Calculated minimum optical phonon frequency, formation energy and lattice parameter c of crystals of the WC type

For 13 crystals of the WC type we ran r2SCAN calculations in the unnamed plane-wave code. The table shows the resulting minimum optical phonon frequency, formation energy and lattice parameter c.

| crystal | min. optical phonon at Γ (cm⁻¹) | formation energy (eV/atom) | c (Å) |
|---|---|---|---|
| WC | 568.91 | −0.2342 | 2.84 |
| MoN | 497.66 | −0.4075 | 2.84 |
| TaC | 484.83 | −0.2987 | 2.86 |
| WN | 469.86 | −0.1556 | 2.89 |
| NbC | 460.98 | −0.2550 | 2.86 |
| AlRu | 235.40 | −0.5149 | 3.87 |
| AlCu | 182.48 | −0.1412 | 4.03 |
| MgRu | 153.78 | 0.1973 | 4.38 |
| CuRu | 122.22 | 0.3362 | 4.33 |
| CuPt | 95.14 | −0.1583 | 4.28 |
| AuRu | 95.13 | 0.5512 | 4.64 |
| CuAg | 89.78 | 0.1561 | 4.38 |
| TiC | 28.80 | −0.3243 | 2.69 |

On the whole, a higher formation energy goes with a larger lattice parameter c in this table. Expect some exceptions. Compare WC with AlRu: WC has a higher formation energy (−0.2342 eV/atom versus −0.5149 eV/atom), and still its lattice parameter c of 2.84 Å is smaller than the 3.87 Å of AlRu. Averaged over the 4 crystals that contain ruthenium, the formation energy is 0.1424 eV/atom, compared with −0.2021 eV/atom for the rest. WN and CuPt almost match in formation energy, at −0.1556 eV/atom and −0.1583 eV/atom, but differ clearly in lattice parameter c, at 2.89 Å and 4.28 Å.